We ran PBE calculations in the unnamed plane-wave code for 9 films with (111) faces, and the table gives their work function and density of states near the Fermi level.

```json
[
  {"crystal": "Ga2Fe3Pt3(111)", "crystal structure": "–", "film": "8 Å, Pt at the surface", "work function (eV)": 4.825, "DOS within 0.2 eV of the Fermi level (states/eV per atom)": 0.70},
  {"crystal": "Mn3Ga2Fe3(111)", "crystal structure": "–", "film": "8 Å, Mn at the surface", "work function (eV)": 4.401, "DOS within 0.2 eV of the Fermi level (states/eV per atom)": 1.03},
  {"crystal": "LiAl3(111)", "crystal structure": "Cu3Au type", "film": "14.0 Å", "work function (eV)": 3.894, "DOS within 0.2 eV of the Fermi level (states/eV per atom)": 0.40},
  {"crystal": "Pd(111)", "crystal structure": "fcc", "film": "15.9 Å", "work function (eV)": 5.222, "DOS within 0.2 eV of the Fermi level (states/eV per atom)": 2.26},
  {"crystal": "Ta(111)", "crystal structure": "–", "film": "10 Å, Ta at the surface", "work function (eV)": 3.825, "DOS within 0.2 eV of the Fermi level (states/eV per atom)": 1.16},
  {"crystal": "Ag(111)", "crystal structure": "fcc", "film": "9.6 Å", "work function (eV)": 4.476, "DOS within 0.2 eV of the Fermi level (states/eV per atom)": 0.31},
  {"crystal": "Fe3Ge(111)", "crystal structure": "Cu3Au type", "film": "10.5 Å", "work function (eV)": 4.595, "DOS within 0.2 eV of the Fermi level (states/eV per atom)": 0.61},
  {"crystal": "Ti2Ta9(111)", "crystal structure": "–", "film": "10 Å, Ti at the surface", "work function (eV)": 3.365, "DOS within 0.2 eV of the Fermi level (states/eV per atom)": 1.43},
  {"crystal": "Ta9Nb2(111)", "crystal structure": "–", "film": "10 Å, Nb at the surface", "work function (eV)": 3.713, "DOS within 0.2 eV of the Fermi level (states/eV per atom)": 1.21}
]
```

We see no clear relation between the density of states near the Fermi level and the work function here. A mean work function of 3.634 eV holds for the 3 crystals that contain tantalum, compared with 4.569 eV for the others.